Calculated mean nearest-neighbour distance and bulk modulus of crystals that contain nickel

Listed below are 13 crystals that contain nickel together with their mean nearest-neighbour distance and bulk modulus. These values were obtained from PET-OMat-S calculations in UPET.

```
crystal,structure,mean nearest-neighbour distance (Å),bulk modulus (GPa)
NiRu3,Cu3Au type,2.6479,268.66
Al8CoNiRh2Ru4,Cmmm,2.5503,182.91
Fe2Co3Ni3,Pmmm,2.4788,180.94
MnFe2CoNi12,R-3m,2.4822,173.82
CoNiPdPtSi8,R3m,2.3703,144.74
Ni8Cu2Ag2Sn3Sb,I4/mmm,2.5867,140.13
Ni3Cu3Sb2,Pmm2,2.6097,132.14
FeNi5Pt2,P4/mmm,2.5715,131.09
CeZrNi4,F-43m,2.6399,130.50
Ti3NiSi8,Cmmm,2.5124,120.48
NiSe,NiAs type,2.4997,110.18
LiNi2Ag3H4,Amm2,1.7972,86.15
SrGaNi2Si,I4mm,2.5018,63.31
```

Of the crystals in the table, NiRu3 has the largest mean nearest-neighbour distance, at 2.6479 Å, and LiNi2Ag3H4 has the smallest, at 1.7972 Å. The bulk modulus and the mean nearest-neighbour distance of these crystals do not appear to be related in any clear way.